The table below lists the elastic constant C33 and band gap of 8 crystals that contain lead, calculated with PBE in GPAW 26.7.0.

```
crystal             C33 (GPa)  band gap (eV)
SnPbSe2 (R-3m)             71           0.00
CdPb2Se3 (P-3m1)           73           0.51
Ge2PbTe3 (P-3m1)           76           0.51
Pb3SeS2 (P-3m1)            76           0.42
PbS (wurtzite)             92           1.39
MoGePbO6 (P312)           100           0.70
CaPbF4 (R-3m)             108           4.60
ZrHfPb2O6 (P4/mmm)        311           2.35
```

The band gap and the elastic constant C33 tend to rise together: where the band gap is larger, the elastic constant C33 is mostly higher too. One counterexample is CdPb2Se3, whose band gap of 0.51 eV is larger than that of Pb3SeS2 (0.42 eV). Its elastic constant C33 of 73 GPa is nevertheless lower than the 76 GPa found for Pb3SeS2. The elastic constant C33 ranges from 71 GPa for SnPbSe2 to 311 GPa for ZrHfPb2O6.